# Data set on crystals of space group P3m1, with Young's modulus, volume per atom and elastic constant C11

For 11 crystals of space group P3m1, Young's modulus, volume per atom and elastic constant C11 were calculated with PET-OMAD-S in UPET and are given in the table.

| crystal | Young's modulus (GPa) | volume per atom (Å³) | C11 (GPa) |
|---|---|---|---|
| Ga3As2N | 95 | 18.7 | 126.5 |
| Si2Ge3C | 129 | 17.9 | 152.3 |
| Ge4PbC3 | 142 | 16.1 | 162.4 |
| In2SbAs | 52 | 31.4 | 71.3 |
| Si3GeC2 | 138 | 13.0 | 219.5 |
| TaGe2Sn | 18 | 26.4 | 65.4 |
| Ru3Mo2 | 99 | 14.1 | 409.5 |
| AlGa2SbAs2 | 83 | 24.7 | 107.3 |
| Ta2V3MoC6 | 425 | 9.7 | 517.6 |
| Ga2In4Sb5As | 55 | 31.5 | 72.5 |
| Ge4SnPb | 58 | 27.6 | 80.0 |

Of the crystals listed, Ta2V3MoC6 had the highest Young's modulus, 425 GPa, and TaGe2Sn the lowest Young's modulus, 18 GPa. In most pairs of crystals, the one with the higher Young's modulus also had the higher elastic constant C11. The comparison of Ge4PbC3 with Ru3Mo2 ran the other way. With 142 GPa against 99 GPa, Ge4PbC3 had the higher Young's modulus, yet its elastic constant C11 of 162.4 GPa was lower than the 409.5 GPa of Ru3Mo2.